### Crystals of the Cu3Au type that contain palladium: density of states near the Fermi level and bulk modulus

Calculated density of states near the Fermi level and bulk modulus of 11 crystals of the Cu3Au type that contain palladium (PBE, GPAW).

| crystal | DOS within 0.2 eV of the Fermi level (states/eV per atom) | bulk modulus (GPa) |
|---|---|---|
| Cu3Pd | 0.4 | 146.08 |
| MnPd3 | 1.0 | 153.86 |
| Mg3Pd | 0.3 | 61.79 |
| Pd3Rh | 2.0 | 187.76 |
| VPd3 | 1.2 | 181.53 |
| PdPt3 | 1.9 | 225.64 |
| Co3Pd | 1.1 | 197.70 |
| FePd3 | 0.9 | 170.33 |
| Cd3Pd | 0.3 | 82.89 |
| Pd3Ir | 1.5 | 212.18 |
| CoPd3 | 1.6 | 171.03 |

The bulk modulus is highest for PdPt3 (225.64 GPa) and lowest for Mg3Pd (61.79 GPa). In most cases a crystal with a higher density of states near the Fermi level also has a higher bulk modulus.

Compared with Co3Pd, CoPd3 has the higher density of states near the Fermi level (1.6 states/eV per atom against 1.1 states/eV per atom), yet its bulk modulus of 171.03 GPa is lower than the 197.70 GPa of Co3Pd. Likewise, Pd3Rh has a higher density of states near the Fermi level than Pd3Ir (2.0 states/eV per atom against 1.5 states/eV per atom), and its bulk modulus (187.76 GPa) is nonetheless lower than that of Pd3Ir (212.18 GPa).